For 19 crystals that contain nickel, the Young's modulus, bulk modulus and mean nearest-neighbour distance were calculated with MACE-MPA-0 using MACE 0.3.16, and the results are gathered in the following table. The column of mean atomic masses stands apart from the rest, as these values follow from the formula rather than from the calculations.

| crystal | structure | mean atomic mass (u) | Young's modulus (GPa) | bulk modulus (GPa) | mean nearest-neighbour distance (Å) |
|---|---|---|---|---|---|
| NiAuSn | I4/mmm | 125 | 56 | 92.2 | 2.6902 |
| ZnCr2Ni3 | P4/mmm | 58 | 225 | 165.9 | 2.5064 |
| Mn4CoNiCu2Sb4 | I-42m | 79 | 108 | 82.4 | 2.5610 |
| FeNi6Pt | P4/mmm | 75 | 245 | 211.9 | 2.5120 |
| CoNiF4 | Cmmm | 32 | 106 | 95.2 | 2.0416 |
| Al8CoNiCu4Pt2 | Fmm2 | 61 | 99 | 148.7 | 2.5376 |
| InNi3Bi | P-6m2 | 100 | 103 | 99.2 | 2.5416 |
| NiSnBi2O6 | R3 | 69 | 125 | 103.1 | 2.1199 |
| Fe2Co6Ni6PdPt | I4mm | 70 | 246 | 195.2 | 2.5143 |
| VNiPt | P4/mmm | 102 | 61 | 147.9 | 2.4181 |
| Ni2AuSn | Amm2 | 108 | 81 | 128.4 | 2.6664 |
| InNi2As | Pmn2_1 | 77 | 105 | 103.5 | 2.4497 |
| Co2NiRuGe4 | Pm | 71 | 164 | 140.8 | 2.3905 |
| MnNiPt | P3m1 | 103 | 169 | 151.0 | 2.5458 |
| CoNi4Si10 | R-3m | 38 | 151 | 173.6 | 2.3346 |
| FeCoNi6 | Pmm2 | 58 | 250 | 209.9 | 2.4845 |
| Ni3Pd | C2/m | 71 | 214 | 192.4 | 2.5104 |
| NbNiPt | Imm2 | 116 | 217 | 218.4 | 2.7164 |
| AlNi | P4/mmm | 43 | 185 | 171.0 | 2.4982 |

There is a general tendency for the mean atomic mass to increase along with the mean nearest-neighbour distance: a larger mean nearest-neighbour distance usually goes together with a higher mean atomic mass. Al8CoNiCu4Pt2 runs against this tendency: its mean nearest-neighbour distance of 2.5376 Å is larger than that of VNiPt (2.4181 Å), yet its mean atomic mass, 61 u, is lower than the 102 u found for VNiPt. The largest mean nearest-neighbour distance in the table is found for NbNiPt, namely 2.7164 Å, and the smallest for CoNiF4, namely 2.0416 Å. A close match in mean nearest-neighbour distance does not guarantee a similar mean atomic mass: Al8CoNiCu4Pt2 and MnNiPt, with 2.5376 Å and 2.5458 Å, have a mean atomic mass of 61 u and 103 u respectively.